## Calculated band gaps of crystals that contain boron

Using GPAW, the band gaps of 11 crystals that contain boron were calculated with HSE06@PBE. The results are set out in the table below. Before these calculations, the structures were relaxed with r2SCAN. Unlike the other columns, the mean atomic mass was not calculated but taken from the formula.

\begin{tabular}{lrrr}
\hline
crystal & structure & band gap (eV) & mean atomic mass (u) \\
\hline
GaBSbAs & R3m & 1.23 & 69.30 \\
In4BP5 & Cm & 1.00 & 62.50 \\
Ba2HgB2O6 & R-3m & 3.33 & 53.90 \\
InBAsP & Pmn2\_1 & 0.88 & 57.88 \\
Al3InBP5 & Cm & 1.62 & 36.14 \\
InTlB2O6 & R-3 & 3.19 & 43.68 \\
GaB2N3 & Imm2 & 4.23 & 22.23 \\
NaBCl4 & Cmcm & 6.96 & 29.27 \\
B3Sb2As & Imm2 & 1.25 & 58.48 \\
Y3Al2BN6 & P3m1 & 2.85 & 34.63 \\
GaBO3 & R-3c & 6.05 & 25.71 \\
\hline
\end{tabular}

As a rule, though not always, the crystals whose band gap is larger are those whose mean atomic mass is lower. An exception is GaBSbAs: its band gap is larger than that of InBAsP (1.23 eV against 0.88 eV), yet its mean atomic mass is higher (69.30 u against 57.88 u). Another counter-example is provided by Ba2HgB2O6 and Al3InBP5. Of the two, Ba2HgB2O6 has the larger band gap (3.33 eV against 1.62 eV), but its mean atomic mass (53.90 u) is higher than that of Al3InBP5 (36.14 u). If we separate the 3 crystals that contain arsenic from the rest, we find a mean band gap of 1.12 eV for them and of 3.65 eV for the others. The largest band gap in the table belongs to NaBCl4, at 6.96 eV, and the smallest to InBAsP, at 0.88 eV.

Calculations of this kind do not show whether all of these crystals can actually be made, and some of them exist only on paper.